**Comparing minimum direct gap, effective electron mass and volume per atom across crystals of space group I4/mcm that contain chlorine**

To get a feel for how such data can be read, we start from a table of 8 crystals of space group I4/mcm that contain chlorine. Their minimum direct gap, effective electron mass and volume per atom were calculated with PBEsol in VASP.

| crystal | minimum direct gap (eV) | electron mass (mₑ) | volume per atom (Å³) |
|---|---|---|---|
| ZnTl3Cl5 | 3.077 | 0.74 | 26.896 |
| Rb3ZnCl5 | 4.286 | 0.42 | 29.670 |
| Cs3CdCl5 | 3.554 | 0.50 | 34.667 |
| K3ZnCl5 | 4.308 | 0.44 | 27.069 |
| Cs3MgCl5 | 4.510 | 0.39 | 33.965 |
| KHCl2 | 5.474 | 0.42 | 23.091 |
| Na3ZnCl5 | 3.708 | 0.38 | 22.479 |
| Cs3ZnCl5 | 4.377 | 0.42 | 33.226 |

If we sort the table by volume per atom, Cs3CdCl5 comes out on top with 34.667 Å³, and Na3ZnCl5 sits at the bottom with 22.479 Å³. If we compare the volume per atom with the effective electron mass, no clear pattern appears in these data. A similar volume per atom does not guarantee a similar effective electron mass, as ZnTl3Cl5 and K3ZnCl5 show. With 26.896 Å³ and 27.069 Å³, their volume per atom hardly differs, but the effective electron mass is 0.74 mₑ and 0.44 mₑ respectively.